# Crystals of four elements compared by band gap and transverse speed of sound

Below are 9 crystals of four elements with their band gap and transverse speed of sound, all calculated with PBEsol using GPAW.

| crystal | band gap (eV) | transverse speed of sound (km/s) |
|---|---|---|
| K2Y2SO3 (Pm) | 2.69 | 3.059 |
| K2Ca2SbAs (P4mm) | 1.49 | 1.936 |
| Mg2HgSe2S (I-4m2) | 1.08 | 1.787 |
| Zn3CdTe3Se (Pmm2) | 0.92 | 1.962 |
| AlSnBrN2 (I-4m2) | 0.32 | 3.387 |
| Y2ScAlN4 (P2/m) | 0.17 | 4.779 |
| Sn2PbTe2Se (P3m1) | 0.16 | 2.057 |
| BeAg2PbS4 (I-42m) | 0.00 | 1.767 |
| TaWSi2Ge2 (P4/mmm) | 0.00 | 3.815 |

Compare Mg2HgSe2S (transverse speed of sound 1.787 km/s, band gap 1.08 eV) with BeAg2PbS4 (transverse speed of sound 1.767 km/s, band gap 0.00 eV): close in transverse speed of sound, clearly apart in band gap. Here the band gap does not follow the transverse speed of sound in any clear pattern.